Crystals of four elements: longitudinal speed of sound, Debye temperature, Poisson's ratio and bulk modulus

Values of longitudinal speed of sound, Debye temperature, Poisson's ratio and bulk modulus for 11 crystals of four elements are given below. They were computed with the unnamed plane-wave code using PBEsol.

```
crystal     structure  longitudinal speed of sound (km/s)  elastic Debye temperature (K)  Poisson's ratio  bulk modulus (GPa)
TaNbVC3          I4mm                                 7.9                            717             0.22              318.82
Zr3Ti2NbN6       C2/m                                 8.5                            736             0.25              283.99
ZnAlNO         Pca2_1                                 7.7                            606             0.31              169.87
MgZn3Cd2O6         R3                                 5.3                            329             0.38              119.07
InAuPdSb         P3m1                                 3.7                            203             0.37              108.24
Al3AsPN          P3m1                                 6.8                            450             0.32               93.88
Pb3TeSeS         P3m1                                 3.3                            204             0.26               52.16
ZnCd3HgTe5         Cm                                 3.2                            165             0.34               42.85
Ca3La3CdPb       R-3m                                 3.2                            191             0.26               32.84
K2GeSnSb2        P3m1                                 3.3                            193             0.25               25.26
CsAg2ICl2      P2_1/m                                 1.8                             96             0.34               10.88
```

Of all entries, TaNbVC3 has the highest bulk modulus, at 318.82 GPa, and CsAg2ICl2 the lowest, at 10.88 GPa. A higher longitudinal speed of sound mostly goes with a higher bulk modulus.

One exception: longitudinal speed of sound is 3.3 km/s for K2GeSnSb2 and 3.2 km/s for ZnCd3HgTe5, while bulk modulus is 25.26 GPa for K2GeSnSb2 and 42.85 GPa for ZnCd3HgTe5, so the bulk modulus of K2GeSnSb2 is lower despite its higher longitudinal speed of sound. The 3 crystals that contain nitrogen have a mean bulk modulus of 182.58 GPa. For the others, the mean is 88.77 GPa.